### Calculated minimum direct gaps of crystals of space group P3m1

The table below gives minimum direct gaps for 14 crystals of space group P3m1, calculated with rSCAN using GPAW. The crystal structures were relaxed beforehand with a different method, PBE. No calculation went into the mean atomic mass. It is derived from the formula of each crystal.

```
crystal,mean atomic mass (u),minimum direct gap (eV)
Al3SbP2,44,1.1
Al2GaN3,28,3.4
HfSiC2,58,1.5
GaInP2,62,0.9
LaScO3,46,4.0
GaAlN2,31,3.3
AlGaInN3,42,1.1
Al3As2P,44,2.5
YScInN3,48,2.4
YScGaN3,41,2.3
MgCdO2,42,1.2
LaYO3,55,4.9
MgCdS2,50,2.4
YScAlN3,34,2.0
```

Within this set, there is no clear link between mean atomic mass and minimum direct gap. On average, the minimum direct gap is 3.4 eV for the 3 crystals that contain oxygen, and 2.1 eV for the rest.